The table lists Fermi velocity and density of states near the Fermi level for 7 crystals of space group P4/mmm. All values were calculated with PBEsol+SOC in Elk 10.4.9. These calculations start from structures relaxed with PBEsol.

| crystal | mean Fermi velocity (×10⁵ m/s) | DOS within 0.2 eV of the Fermi level (states/eV per atom) |
|---|---|---|
| MnHg | 3.6 | 0.9 |
| NiHg | 5.3 | 0.6 |
| NaBi | 9.4 | 0.3 |
| HgPt | 10.1 | 0.3 |
| NaP | 10.9 | 0.3 |
| HgPd | 10.0 | 0.3 |
| ZnPt | 10.8 | 0.2 |

Where the Fermi velocity is higher, the density of states near the Fermi level is usually lower. Compare NaP with ZnPt. The Fermi velocity of NaP is higher: 10.9 ×10⁵ m/s against 10.8 ×10⁵ m/s. The density of states near the Fermi level of NaP is higher: 0.3 states/eV per atom against 0.2 states/eV per atom. In the table, 4 crystals contain mercury. Their mean Fermi velocity is 7.2 ×10⁵ m/s, against 10.4 ×10⁵ m/s for the rest.